Data set of formation energy and elastic constant C13 for crystals of four elements

The formation energy and elastic constant C13 given here for 10 crystals of four elements were obtained by calculation, using PBEsol as implemented in CP2K.

```
crystal     structure  formation energy (eV/atom)  C13 (GPa)
TaPbNO2        P4/mmm                      -1.739     118.27
BaTaNO2        P4/mmm                      -2.515     100.45
LuScTa2O8       I-4m2                      -3.151      95.82
CaTaNO2        P4/mmm                      -2.491      94.86
CaHgC2O6          R-3                      -1.629      65.22
TaNbPC          P-6m2                      -0.120      60.09
AlCd2AuSe4      I-42m                      -0.495      51.93
CuGeTeSe       P4/mmm                      -0.063      31.81
LiZnPSe4          I-4                      -0.449      22.52
LiZnPTe4          I-4                      -0.247      18.87
```

The elastic constant C13 ranges from 18.87 GPa for LiZnPTe4 to 118.27 GPa for TaPbNO2. Looking at the elastic constant C13 and the formation energy side by side, one tends to fall as the other rises. Compare TaPbNO2 with LuScTa2O8. Although TaPbNO2 has the higher elastic constant C13 (118.27 GPa, against 95.82 GPa for LuScTa2O8), its formation energy of -1.739 eV/atom is higher than the -3.151 eV/atom of LuScTa2O8. Averaged over the 5 crystals that contain oxygen, the elastic constant C13 is 94.92 GPa. For the remaining crystals the mean is 37.04 GPa.

These results do not tell whether every crystal listed can actually be made. Some are known only from calculations.